# Table of maximum atomic spin moment and volume per atom for crystals that contain copper

Each row is one of 10 crystals that contain copper. The columns hold maximum atomic spin moment and volume per atom. The values come from LDA calculations run in GPAW.

```
crystal      structure  max. spin moment of an atom (μB)  volume per atom (Å³)
AlCoCu    half-Heusler                              0.00                13.198
Co4CuAg3         P-6m2                              1.62                12.608
MnAlCu2        Heusler                              3.01                11.983
Co2CuAg           Pmm2                              1.59                11.919
Cu4O3         I4_1/amd                              0.15                11.389
Co4Cu3Ag         P-6m2                              1.48                11.213
FeCu3       Cu3Au type                              2.34                11.088
FeCu            P4/mmm                              2.24                10.860
CoCu           WC type                              1.36                10.511
NiCu              P3m1                              0.40                10.463
```

No clear trend links volume per atom and maximum atomic spin moment in these data. MnAlCu2 and Co2CuAg are close in volume per atom (11.983 Å³ and 11.919 Å³). They are far apart in maximum atomic spin moment (3.01 μB and 1.59 μB). The volume per atom ranges from 10.463 Å³ for NiCu to 13.198 Å³ for AlCoCu.